# Table of bulk modulus and longitudinal speed of sound: crystals of space group P-1

MACE-MPA-0 calculations in MACE 0.3.16 gave the bulk modulus and longitudinal speed of sound listed here for 13 crystals of space group P-1. The mean atomic mass is not a calculated result but follows from the formula.

| crystal | mean atomic mass (u) | bulk modulus (GPa) | longitudinal speed of sound (km/s) |
|---|---|---|---|
| TiSi2GeO8 | 25.4 | 241 | 9.82 |
| ZrSi2GeO8 | 29.0 | 226 | 8.98 |
| CaCd3C4O12 | 30.9 | 79 | 5.30 |
| CaNbVO6 | 31.1 | 84 | 6.17 |
| SiGe2SnO8 | 35.0 | 213 | 8.11 |
| YSc8InN10 | 35.2 | 177 | 8.63 |
| CaMg5W2O12 | 36.1 | 130 | 6.48 |
| HfSi2GeO8 | 36.3 | 240 | 8.23 |
| LaB2BrO4 | 38.1 | 66 | 5.04 |
| Sr5Sb3O12 | 49.8 | 108 | 5.74 |
| Fe2SbAsS2 | 62.1 | 126 | 6.06 |
| ZrHfCoP | 89.9 | 138 | 4.98 |
| PdPtAs4 | 100.2 | 99 | 4.42 |

The bulk modulus is highest for TiSi2GeO8, at 241 GPa, and lowest for LaB2BrO4, at 66 GPa. Crystals with a higher longitudinal speed of sound mostly have a higher bulk modulus as well. CaNbVO6 goes against this: its longitudinal speed of sound is higher than that of ZrHfCoP (6.17 km/s against 4.98 km/s), yet its bulk modulus is lower (84 GPa against 138 GPa). Mean bulk modulus: 230 GPa for the 4 crystals that contain germanium, 112 GPa for the rest.